I ran PBE calculations in VASP for 14 crystals that contain cerium and collected their formation energy, density and volume per atom in the table below. The mean atomic mass in the table is not a calculated result. It follows directly from the chemical formula. PBE usually gives volumes slightly larger than measured, and so densities slightly too low.

```
crystal     structure  formation energy (eV/atom)  mean atomic mass (u)  density (g/cm³)  volume per atom (Å³)
LiCe2ZnIn2      P-6m2                     -0.2964                  97.0              6.8                 23.72
CeNi4Pb          Cmmm                     -0.2048                  97.0              9.9                 16.34
CeCu2Ge2       I4/mmm                     -0.4984                  82.5              7.7                 17.72
CeNi4Sn          Cmmm                     -0.3820                  82.3              8.7                 15.72
CeN         rock salt                     -1.4982                  77.1              8.0                 16.09
Na2CeTe2F        Cmmm                     -1.6169                  76.7              4.0                 31.92
CeNi4Ge          Cmmm                     -0.4943                  74.6              8.6                 14.38
LaCeNi5Cu5       Amm2                     -0.2613                  74.2              8.4                 14.74
CeFeRuP2        I-4m2                     -0.9809                  71.8              7.8                 15.36
CeNi4Si          Cmmm                     -0.5877                  67.2              8.0                 13.90
Ce2LuYO6           Pm                     -3.4140                  64.0              7.3                 14.56
Ce2LuScO6        P3m1                     -3.3223                  59.6              7.0                 14.05
SrCeCuO4         I4mm                     -2.3280                  50.8              6.3                 13.33
CeZr3O8         Pm-3m                     -3.3759                  45.1              6.4                 11.75
```

I find the largest volume per atom for Na2CeTe2F, 31.92 Å³, and the smallest volume per atom for CeZr3O8, 11.75 Å³. The data show a positive link between volume per atom and mean atomic mass, although some crystals may not follow it.

Not every crystal fits. Compared with CeNi4Pb, Na2CeTe2F has a larger volume per atom (31.92 Å³ versus 16.34 Å³) but a lower mean atomic mass (76.7 u versus 97.0 u). Taking only the 4 crystals that contain oxygen, I get a mean volume per atom of 13.42 Å³, compared with 17.99 Å³ for all other entries.